Calculations with PBEsol in Quantum ESPRESSO give the maximum gap near the Fermi level and substitution energy of 11 germanium-doped crystals, collected in the table below.

```
crystal,crystal structure,defect,max. gap near the Fermi level (eV),substitution energy (eV)
ZrO2,rutile,"Ge-doped, cell of 24 atoms",2.765,5.88
AlN,P6_3/mmc,"Ge-doped, cell of 32 atoms",1.901,4.90
AlBN2,P3m1,"Ge-doped, cell of 36 atoms",3.477,4.78
Al4As3P,R3m,"Ge-doped, cell of 32 atoms",1.042,2.14
Al2GaP3,C222,"Ge-doped, cell of 24 atoms",1.172,1.77
AlP,wurtzite,"Ge-doped, cell of 36 atoms",1.166,1.74
Al2AsP,R3m,"Ge-doped, +0.5% biaxial strain in the (0001) plane, cell of 28 atoms",1.305,1.74
Ga3AlAs4,Pmm2,"Ge-doped, cell of 32 atoms",0.464,1.39
ScAl2InN4,R3m,"Ge-doped, cell of 32 atoms",0.771,0.70
YSc2InN4,Pmmm,"Ge-doped, cell of 32 atoms",0.662,0.64
Ga2InN3,P3m1,"Ge-doped, cell of 36 atoms",0.227,-0.51
```

Looking at substitution energy alone, Ge-doped ZrO2 leads with 5.88 eV, and Ge-doped Ga2InN3 trails with -0.51 eV. By and large, the larger the maximum gap near the Fermi level, the higher the substitution energy. The tendency has exceptions, among them Ge-doped Al2AsP and Ge-doped Al4As3P. Although the maximum gap near the Fermi level of Ge-doped Al2AsP is larger, at 1.305 eV against 1.042 eV, its substitution energy is lower: 1.74 eV against 2.14 eV. Among the 3 crystals that contain indium, the mean substitution energy is 0.28 eV. For all the others it is 3.04 eV.

Only neutral defects are considered, and the energies count atoms as exchanged with the pure elements.